**Table of mean nearest-neighbour distance, bulk modulus, Young's modulus and minimum optical phonon frequency for crystals that contain titanium**

All values in the table were calculated with PET-OMat-S using UPET. They cover the mean nearest-neighbour distance, bulk modulus, Young's modulus and minimum optical phonon frequency of 16 crystals that contain titanium.

```
crystal             mean nearest-neighbour distance (Å)  bulk modulus (GPa)  Young's modulus (GPa)  min. optical phonon at Γ (cm⁻¹)
TiAlB4 (Pmmm)                                      1.95              218.06                  429.2                           223.02
Ti2V2Si3Ge (Pmmm)                                  2.55              141.62                  132.8                            22.51
TiVSi2 (Pmmm)                                      2.55              146.57                  161.0                            59.39
TiMo3N4 (Pm-3m)                                    2.16              262.26                  174.2                          -376.58
TiCoSi4 (Amm2)                                     2.44              129.75                  119.5                            63.14
TiWCN (P3)                                         2.04              253.48                  345.8                           105.53
Ti2AlPd2P (R3m)                                    2.54              135.97                  126.9                            94.54
TiPdSi2 (Pmc2_1)                                   2.47              138.25                  122.6                            88.79
HfTi3WC5 (R3m)                                     2.19              265.73                  436.1                            81.91
Ti2MoSi5Ge (Cm)                                    2.64              141.31                  222.8                           137.73
ZrTiSi2 (Pmc2_1)                                   2.55              140.25                  216.9                           144.62
Ba2TiMnO6 (P4/mmm)                                 2.16              136.37                  229.2                          -237.27
TiTa2IrO8 (Imm2)                                   2.00              222.70                  237.1                           100.48
Ti3NbCo12 (Cmmm)                                   2.52              186.32                  238.2                           133.18
Ti2Al3Co3 (P-4m2)                                  2.62              143.97                  137.5                           106.73
Ti4CoPt3Si8 (Pm)                                   2.43              134.64                  124.0                            60.29
```

HfTi3WC5 marks the upper end of the bulk modulus range with 265.73 GPa, and TiCoSi4 the lower end with 129.75 GPa. Across the table, bulk modulus and Young's modulus largely rise together.

The trend does not hold for Ti2Al3Co3 compared with Ba2TiMnO6. With a bulk modulus of 143.97 GPa against 136.37 GPa, Ti2Al3Co3 still has the lower Young's modulus, 137.5 GPa against 229.2 GPa. TiMo3N4 and Ti3NbCo12 also depart from the trend. The bulk modulus of TiMo3N4 is higher, 262.26 GPa compared with 186.32 GPa, but its Young's modulus of 174.2 GPa is lower than the 238.2 GPa of Ti3NbCo12. The mean bulk modulus is 138.91 GPa for the 7 crystals that contain silicon and 202.76 GPa for all others. TiMo3N4 and HfTi3WC5 have nearly the same bulk modulus (262.26 GPa and 265.73 GPa) but clearly different Young's moduli (174.2 GPa and 436.1 GPa). Negative entries in the phonon table denote imaginary frequencies. They indicate that the structure is not stable in this form.